**Calculated density and volume per atom of crystals of space group P-3m1**

Listed below are the density and volume per atom of 15 crystals of space group P-3m1, as calculated in VASP with PBE+D3(BJ).

```
crystal	density (g/cm³)	volume per atom (Å³)
Sn2TeSe2S	5.964	25.75
GaAuTeSe	7.994	24.58
ZrHf4Se10	7.275	24.27
Hf5Se8S2	7.423	23.69
Ga2SeS2	4.184	22.43
AsSe	5.806	22.01
AlBSb2	5.337	21.88
HfTi4Se10	6.054	21.21
Cu3Bi2	10.246	19.73
TaWSe2S2	8.390	19.36
Nb2SeS3	5.173	19.31
Pt2SnS6	6.756	19.15
Ga2S3	4.136	18.92
ReWS4	8.021	17.19
Zn2Au2O5	9.516	11.72
```

The largest volume per atom in the table belongs to Sn2TeSe2S, at 25.75 Å³, while the smallest is that of Zn2Au2O5, at 11.72 Å³. Within this table, the volume per atom and the density show no clear relation to each other. The density of a crystal is the mean atomic mass divided by the volume per atom. With the mass in u and the volume in Å³, multiplying this ratio by 1.6605 gives the density in g/cm³.

The present calculations say nothing about whether each crystal can be synthesised, and certain of them exist only on paper.